The values in this table come from SevenNet-l3i5 calculations in SevenNet 0.13.0 and cover the substitution energy and change in volume per atom of 8 point defects in crystals that contain hafnium.

```
crystal    crystal structure                      defect  substitution energy (eV)  change in volume (%)
Hf2S                P6_3/mmc   N-doped, cell of 24 atoms                      1.31                 -1.60
HfFe2            cubic Laves  Ta-doped, cell of 24 atoms                      0.49                 -0.78
ZrHfN2                P4/mmm  Ta-doped, cell of 32 atoms                      1.64                 -0.49
Hf2SiSnO8              I-4m2  Zr-doped, cell of 48 atoms                     -4.69                  0.21
ZrHfTiN3                Imm2   B-doped, cell of 30 atoms                      2.01                  1.50
HfTi4N5                 R-3m   P-doped, cell of 40 atoms                      2.80                  2.30
HfO2                    Pbca   P-doped, cell of 48 atoms                      7.80                  3.07
HfTiO4                Pmc2_1  In-doped, cell of 24 atoms                      5.95                  5.18
```

Crystals with a larger change in volume per atom mostly have a higher substitution energy as well. The tendency does not hold between Zr-doped Hf2SiSnO8 and N-doped Hf2S: the change in volume per atom is 0.21 % for Zr-doped Hf2SiSnO8 and -1.60 % for N-doped Hf2S, but the substitution energy is -4.69 eV for Zr-doped Hf2SiSnO8 and 1.31 eV for N-doped Hf2S, so Zr-doped Hf2SiSnO8 has the lower substitution energy. The report treats the defects as neutral and takes the pure elements as the source and sink of exchanged atoms.